Computed minimum optical phonon frequency, bulk modulus and volume per atom of selected crystals that contain arsenic

The table below gives the minimum optical phonon frequency, bulk modulus and volume per atom of 10 crystals that contain arsenic, calculated with SevenNet-l3i5 in SevenNet 0.13.0.

<table>
<tr><th>crystal</th><th>structure</th><th>min. optical phonon at Γ (cm⁻¹)</th><th>bulk modulus (GPa)</th><th>volume per atom (Å³)</th></tr>
<tr><td>Cr6As5P</td><td>R32</td><td>55.55</td><td>94</td><td>15.70</td></tr>
<tr><td>Al3Ga3As2P4</td><td>Pmm2</td><td>60.32</td><td>75</td><td>21.66</td></tr>
<tr><td>In4As3P</td><td>Cmmm</td><td>-54.08</td><td>61</td><td>23.22</td></tr>
<tr><td>In4SbAs3</td><td>Cmmm</td><td>-45.04</td><td>55</td><td>25.07</td></tr>
<tr><td>Sc5Al2As7</td><td>C2/m</td><td>80.22</td><td>82</td><td>20.15</td></tr>
<tr><td>Al4AsP3</td><td>R3m</td><td>69.46</td><td>82</td><td>21.40</td></tr>
<tr><td>Ta2AsP</td><td>Imm2</td><td>102.95</td><td>185</td><td>16.89</td></tr>
<tr><td>VNiAs</td><td>half-Heusler</td><td>140.73</td><td>117</td><td>14.98</td></tr>
<tr><td>Al4GaAs5</td><td>R3m</td><td>45.67</td><td>63</td><td>23.65</td></tr>
<tr><td>Cu2As2O7</td><td>C2</td><td>56.14</td><td>56</td><td>13.18</td></tr>
</table>

As a rule, the minimum optical phonon frequency is higher where the bulk modulus is higher, though the trend is not strict. The trend does not hold for Cr6As5P and Al3Ga3As2P4. Although Cr6As5P has a higher bulk modulus (94 GPa versus 75 GPa), its minimum optical phonon frequency is lower, at 55.55 cm⁻¹ compared with 60.32 cm⁻¹. Among these crystals, Ta2AsP has the highest bulk modulus (185 GPa) and In4SbAs3 the lowest (55 GPa).

A negative entry among these phonon frequencies marks an imaginary frequency. Where one appears, the structure is not stable in the form shown.